For 15 crystals of space group P4/mmm, the density and volume per atom were calculated with CHGNet 0.3.0, using the chgnet package, and the results are collected in the following table. It should be kept in mind that the mean atomic mass is determined by the formula, not by the calculations.

| crystal | density (g/cm³) | mean atomic mass (u) | volume per atom (Å³) |
|---|---|---|---|
| HfVSe4 | 7.0 | 90.9 | 21.5 |
| Al2CoIr | 10.0 | 76.3 | 12.7 |
| Ga2Cu | 6.9 | 67.7 | 16.3 |
| Sn2TeS | 5.8 | 99.3 | 28.6 |
| Mn2CoAu | 10.8 | 91.4 | 14.1 |
| GdIn5Rh | 8.4 | 119.2 | 23.7 |
| Sr2ScVO6 | 4.8 | 36.7 | 12.8 |
| La2TiFeO6 | 6.4 | 47.8 | 12.4 |
| Mg3ZnO4 | 4.3 | 25.3 | 9.8 |
| BaSrTi2O6 | 5.4 | 41.7 | 12.7 |
| Pb2TeS | 7.5 | 143.5 | 31.6 |
| KLaSn2O6 | 6.1 | 51.1 | 13.9 |
| Ge2TeS | 5.3 | 76.2 | 24.0 |
| BaCaTi2O6 | 4.9 | 36.9 | 12.4 |
| W2MoO9 | 5.9 | 50.6 | 14.4 |

- The density is highest for Mn2CoAu, at 10.8 g/cm³, and lowest for Mg3ZnO4, at 4.3 g/cm³.
- The density and the mean atomic mass rise together in most cases, though not in every pair of crystals.
- Ga2Cu departs from this tendency. Its density is higher than that of Sn2TeS (6.9 g/cm³ against 5.8 g/cm³), yet its mean atomic mass is lower (67.7 u against 99.3 u).
- Although the atoms of Sn2TeS are heavier, it is the less dense of the two, because they occupy more room: 28.6 Å³ per atom against 16.3 Å³ for Ga2Cu. Since density is the mean atomic mass divided by the volume per atom, this accounts for the difference entirely.
- The comparison of La2TiFeO6 with Ge2TeS likewise departs from the trend. Here La2TiFeO6 exhibits the higher density (6.4 g/cm³ versus 5.3 g/cm³), yet its mean atomic mass of 47.8 u is lower than the 76.2 u found for Ge2TeS.
- It may appear surprising that Ge2TeS is less dense than La2TiFeO6 while having heavier atoms. The explanation lies in the volume per atom, which is 24.0 Å³ for Ge2TeS and 12.4 Å³ for La2TiFeO6. As density is mass over volume per atom, this difference fully accounts for the result.
- The mean density is 5.4 g/cm³ among the 7 crystals that contain oxygen and 7.7 g/cm³ among those that do not.